## A computational survey of change in volume per atom and distance to the site's neighbours in point defects in crystals that contain gallium

For 15 point defects in crystals that contain gallium, the change in volume per atom and distance to the site's neighbours were determined by calculation. The method was MACE-MPA-0 and the code was MACE.

| crystal | crystal structure | defect | change in volume (%) | mean distance to neighbours (Å) |
|---|---|---|---|---|
| Ga7Sb3As4 | R3 | N-doped, cell of 28 atoms | -4.72 | 2.073 |
| Ga3SbAs2 | Cm | 16.7% Be | -4.49 | 2.375 |
| Ga2Cu | P4/mmm | 25% Si | -3.48 | 2.643 |
| GaInTe2 | R-3m | 7.14% As | -1.81 | 2.815 |
| Ga2TeSe2 | I4_1md | Ge-doped, cell of 40 atoms | -0.44 | 2.496 |
| Al5GaP6 | C222 | S-doped, cell of 24 atoms | -0.25 | 2.458 |
| GaAl3As4 | Pm | 16.7% Ge | -0.10 | 2.513 |
| Ga2In2As3P | R3m | Se-doped, cell of 32 atoms | 0.06 | 2.687 |
| Al2Ga2AsN3 | Pm | 8.33% C | 0.08 | 2.033 |
| Sc3Ga2InN6 | Cm | Hg-doped, cell of 48 atoms | 0.62 | 2.419 |
| AlGa3In2N6 | P3m1 | O-doped, cell of 36 atoms | 0.62 | 2.087 |
| GaCuSe2 | I-42d | 25% Mo | 0.66 | 2.474 |
| GaAlSb2 | R3m | Cd-doped, +2.4% biaxial strain in the (0001) plane, cell of 28 atoms | 0.74 | 2.844 |
| GaBP2 | R3m | Pb-doped, cell of 28 atoms | 2.65 | 2.540 |
| ScAl2GaO6 | Imm2 | P-doped, cell of 40 atoms | 4.70 | 2.335 |

Across the table, the change in volume per atom spans from -4.72 % in N-doped Ga7Sb3As4 up to 4.70 % in P-doped ScAl2GaO6. Comparison of the change in volume per atom with the distance to the site's neighbours reveals no consistent trend across these crystals. The 3 crystals that contain antimony have a mean change in volume per atom of -2.82 %, compared with 0.28 % for the remainder.